### Calculated density, Fermi velocity and mean nearest-neighbour distance for crystals of two elements

This page collects the calculated density, Fermi velocity and mean nearest-neighbour distance of 17 crystals of two elements, obtained with r2SCAN in GPAW. Mean atomic masses come from the formulas, not from the calculations.

```
crystal   structure  density (g/cm³)  mean Fermi velocity (×10⁵ m/s)  mean atomic mass (u)  mean nearest-neighbour distance (Å)
GaIr           R-3m             15.1                           6.613                130.97                                2.616
Ga2Cu     CdI2 type              7.5                          11.486                 67.66                                2.548
CuAg         P4/nmm              9.8                          11.312                 85.71                                2.593
RhTe      rock salt              9.4                           7.043                115.25                                2.727
V2O            C222              5.9                           1.958                 39.29                                1.997
Cs3Sr    Cu3Au type              2.1                           3.424                121.59                                5.172
LiIn           R-3m              4.8                           9.821                 60.88                                3.032
ScCl2      fluorite              3.0                           1.169                 38.62                                2.751
NaS       CsCl type              2.4                           5.095                 27.52                                2.923
ZnAl          Fd-3m              4.8                          13.631                 46.18                                2.740
InSe      rock salt              6.4                           8.496                 96.90                                2.926
NaCd      CsCl type              4.4                          10.308                 67.70                                3.212
AgW            Cmmm             14.7                           6.039                145.86                                2.677
TiAg        WC type              7.6                           2.671                 77.87                                2.842
Ca3In         Fm-3m              3.0                           4.192                 58.76                                3.481
AgRe           Cmmm             15.3                           6.202                147.04                                2.690
NiP            Cmcm              6.1                           6.888                 44.83                                2.272
```

The highest density belongs to AgRe at 15.3 g/cm³, the lowest density to Cs3Sr at 2.1 g/cm³. Mean atomic mass and density mostly rise together: a higher mean atomic mass usually means a higher density. Cs3Sr and NiP are an exception. With 121.59 u against 44.83 u, Cs3Sr has the higher mean atomic mass, yet its density of 2.1 g/cm³ is lower than the 6.1 g/cm³ of NiP. The lower density of Cs3Sr comes from its larger volume per atom: 97.8 Å³, against 12.2 Å³ for NiP. This outweighs its heavier atoms. Averaged over the 4 crystals that contain silver, the density is 11.8 g/cm³. For the others it is 5.8 g/cm³.